Listed here are 8 films that contain molybdenum, each with its surface energy and mean nearest-neighbour distance as calculated in MACE at the MACE-MPA-0 level.

\begin{tabular}{lrrrr}
\hline
crystal & crystal structure & film & surface energy (J/m²) & mean nearest-neighbour distance (Å) \\
\hline
TaMo2(100) & Fmmm & 9.5 Å & 3.370 & 2.6701 \\
Mo2C(001) & Pbcn & 10.4 Å & 3.239 & 2.0674 \\
NbWMo(010) & Fmm2 & 9.0 Å & 2.786 & 2.7244 \\
IrMo(10-10) & R-3m & 6.3 Å & 2.630 & 2.6390 \\
MoP(11-20) & WC type & 6.4 Å & 2.286 & 2.3976 \\
PtMo(001) & Pmma & 14.7 Å & 2.233 & 2.7222 \\
MoP4(001) & C2/c & 5.4 Å & 0.926 & 2.2308 \\
GaMo4Se8(001) & F-43m & 10.1 Å & 0.382 & 2.4682 \\
\hline
\end{tabular}

In this table the mean nearest-neighbour distance and the surface energy show no clear relation to each other. The mean nearest-neighbour distance ranges from 2.0674 Å for Mo2C(001) up to 2.7244 Å for NbWMo(010).